# Calculated formation energy and elastic constant C13 for crystals of space group P-3m1

The following data cover 18 crystals of space group P-3m1. For each, the table gives the formation energy and elastic constant C13, calculated with PET-MAD-S 1.6 in UPET.

| crystal | formation energy (eV/atom) | C13 (GPa) |
|---|---|---|
| LiAl2Cu | −0.009 | −1.31 |
| K2PtSi2 | −0.068 | 2.08 |
| CsTlI2 | −1.370 | 10.14 |
| Cs2TiWI6 | −0.918 | 13.26 |
| CsTlCl2 | −1.703 | 13.85 |
| SrSn2Sb2 | −0.340 | 17.67 |
| BaSn2Sb2 | −0.430 | 18.99 |
| YGe2Pb2 | −0.324 | 19.47 |
| MgPb2S3 | −0.985 | 46.48 |
| Ba2MgF6 | −3.935 | 47.67 |
| GaIn2AsP2 | −0.065 | 51.48 |
| Be2HgP2 | −0.010 | 51.88 |
| AlIn2AsP2 | −0.180 | 54.09 |
| Al6CuPt2 | −0.703 | 82.02 |
| Cu9Au2Pt | −0.077 | 83.20 |
| Sc2InN3 | −1.458 | 88.46 |
| V3WC4 | −0.278 | 135.74 |
| HfMoN2 | −0.995 | 237.73 |

The highest formation energy in the table belongs to LiAl2Cu (−0.009 eV/atom). The lowest formation energy belongs to Ba2MgF6 (−3.935 eV/atom). No clear connection between the formation energy and the elastic constant C13 can be seen in these data. The formation energy hardly differs between MgPb2S3 and HfMoN2, at −0.985 eV/atom and −0.995 eV/atom. Their elastic constants C13, 46.48 GPa and 237.73 GPa, differ clearly.